### Crystals of space group Cm that contain nitrogen: calculated density and mean nearest-neighbour distance

The table lists the density and mean nearest-neighbour distance of 14 crystals of space group Cm that contain nitrogen, as calculated with r2SCAN in VASP. The mean atomic mass is given by the formula of each crystal and does not come from the calculations.

| crystal | mean atomic mass (u) | density (g/cm³) | mean nearest-neighbour distance (Å) |
|---|---|---|---|
| In4SbPN2 | 80.00 | 6.0 | 2.30 |
| TaNbN | 95.95 | 11.9 | 2.15 |
| Hf3Nb4C3N4 | 71.37 | 10.4 | 2.21 |
| Al2Ga2SbN3 | 44.65 | 4.4 | 1.99 |
| Al2AsN | 35.72 | 3.8 | 2.08 |
| YScGa2N4 | 41.17 | 5.9 | 2.10 |
| B2PN | 16.65 | 2.9 | 1.62 |
| HfTa2Nb4N7 | 72.15 | 10.8 | 2.18 |
| Ga6PN5 | 43.28 | 5.7 | 1.98 |
| Ta3Nb2VN3 | 91.29 | 11.7 | 2.10 |
| B4PN3 | 14.53 | 3.3 | 1.62 |
| Ti5NbC3N3 | 34.19 | 5.6 | 2.12 |
| Sc2AlGaN4 | 30.33 | 4.9 | 2.11 |
| Al3Ga4Sb3N4 | 55.80 | 5.6 | 2.10 |

For Al2AsN and Ta3Nb2VN3, the mean nearest-neighbour distance is nearly equal (2.08 Å and 2.10 Å), while the density differs markedly (3.8 g/cm³ and 11.7 g/cm³). The table shows a tendency for the density to be higher in crystals whose mean nearest-neighbour distance is larger. An exception is found in In4SbPN2 and TaNbN: although the mean nearest-neighbour distance of In4SbPN2 is larger (2.30 Å against 2.15 Å), its density is lower than that of TaNbN (6.0 g/cm³ against 11.9 g/cm³).